### Computed formation energy and volume per atom of selected crystals that contain tantalum

The following table gives calculated formation energy and volume per atom for 8 crystals that contain tantalum. The calculations used SevenNet-l3i5 and were carried out with SevenNet. Mean atomic masses are included for reference. They follow from the formula of each crystal.

| crystal | structure | formation energy (eV/atom) | volume per atom (Å³) | mean atomic mass (u) |
|---|---|---|---|---|
| TaHO3 | R-3 | −1.77 | 11.6 | 45.99 |
| LiTa2CuO6 | R3 | −2.36 | 11.1 | 52.84 |
| Ta3SbO10 | P4mm | −2.32 | 19.1 | 58.90 |
| Ta2VSi6 | Fmmm | −0.39 | 14.1 | 64.59 |
| Ta2Nb2VN5 | C2/m | −0.96 | 10.5 | 66.87 |
| TaW2MoCN3 | P3m1 | −0.31 | 10.5 | 87.33 |
| HfTaCN | P3m1 | −1.13 | 11.6 | 96.36 |
| TaRu2Sn | Heusler | −0.28 | 16.4 | 125.45 |

- As a tendency, the mean atomic mass is higher for crystals whose formation energy is higher.
- Ta2VSi6 and HfTaCN run against the tendency: with a formation energy of −0.39 eV/atom against −1.13 eV/atom, Ta2VSi6 has the higher formation energy, whereas its mean atomic mass, 64.59 u against 96.36 u, is lower.
- Of the crystals listed, 3 contain oxygen. Their mean formation energy is −2.15 eV/atom, against −0.61 eV/atom for the remainder.